# Calculated band gap, mean nearest-neighbour distance and density of crystals that contain oxygen

The table below lists the band gap, mean nearest-neighbour distance and density of 7 crystals that contain oxygen, as calculated with revPBE in SIESTA. The mean atomic mass is taken from the chemical formula and does not depend on the calculations.

| crystal | structure | band gap (eV) | mean atomic mass (u) | mean nearest-neighbour distance (Å) | density (g/cm³) |
|---|---|---|---|---|---|
| BaCaNb2O6 | Amm2 | 0.0 | 46 | 2.191 | 5.5 |
| TaVIn2O8 | Amm2 | 3.0 | 49 | 1.853 | 5.4 |
| ZnO | wurtzite | 1.1 | 41 | 2.010 | 5.4 |
| BaCaZr2O6 | Amm2 | 3.4 | 46 | 2.168 | 5.1 |
| TiO2 | Pbcn | 2.6 | 27 | 1.879 | 4.1 |
| Ca3SnO | Pm-3m | 0.0 | 51 | 2.646 | 3.6 |
| Na2O | Pn-3m | 0.7 | 21 | 2.209 | 1.5 |

Among all entries, Ca3SnO shows the largest mean nearest-neighbour distance and TaVIn2O8 the smallest mean nearest-neighbour distance, with values of 2.646 Å and 1.853 Å respectively. In general, a larger mean nearest-neighbour distance goes along with a smaller band gap in these crystals, with some exceptions. The comparison between BaCaZr2O6 and TiO2 departs from this pattern, since BaCaZr2O6 has the larger mean nearest-neighbour distance, 2.168 Å against 1.879 Å, while its band gap is larger, 3.4 eV against 2.6 eV. Although the mean nearest-neighbour distance of BaCaNb2O6 (2.191 Å) is close to that of BaCaZr2O6 (2.168 Å), their band gap differs clearly, at 0.0 eV against 3.4 eV.